In the table that follows, 14 germanium vacancies in crystals that contain germanium are listed together with their outward shift of the neighbours and defect formation energy, as calculated with PBE in GPAW 26.7.0.

| crystal | crystal structure | defect | mean outward shift of neighbours (Å) | defect formation energy (eV) |
|---|---|---|---|---|
| Ge2TeS | Cm | Ge vacancy (6-fold site), cell of 35 atoms | 0.1 | 0.7 |
| TiPtGe | half-Heusler | Ge vacancy, cell of 23 atoms | 0.0 | 3.7 |
| Nb3Ge | Pm-3n | Ge vacancy, cell of 31 atoms | 0.0 | 4.4 |
| MoGe2 | Pnma | Ge vacancy (10-fold site), cell of 23 atoms | 0.0 | 3.0 |
| WSiGe | I4mm | Ge vacancy, −1% biaxial strain in the (001) plane, cell of 26 atoms | 0.0 | 1.6 |
| Si7Ge5 | Cm | Ge vacancy (site 2 of 5), cell of 23 atoms | −0.1 | 2.7 |
| Si2Ge | Pm | Ge vacancy (site 4 of 4), cell of 23 atoms | −0.1 | 3.0 |
| Si3Ge | P2_1/m | Ge vacancy (next to 3 Ge and 1 Si), cell of 31 atoms | −0.1 | 2.2 |
| SiGe11 | Cm | Ge vacancy (site 3 of 11), cell of 23 atoms | −0.1 | 2.6 |
| Si7Ge | R3m | Ge vacancy, cell of 31 atoms | −0.1 | 3.2 |
| Ge | P6_3/mmc | Ge vacancy (site 2 of 2), cell of 31 atoms | −0.1 | 2.2 |
| SiGe7 | P3m1 | Ge vacancy (site 4 of 7), cell of 31 atoms | −0.2 | 2.2 |
| SiGe | I-4m2 | Ge vacancy (next to 4 Si), cell of 29 atoms | −0.2 | 3.5 |
| Si5Ge6Sn | P3m1 | Ge vacancy (site 4 of 6), cell of 35 atoms | −0.6 | 2.6 |

No clear relation between the defect formation energy and the outward shift of the neighbours can be discerned in this table. Energies are given for neutral defects. The pure elements serve as the reservoirs with which atoms are exchanged.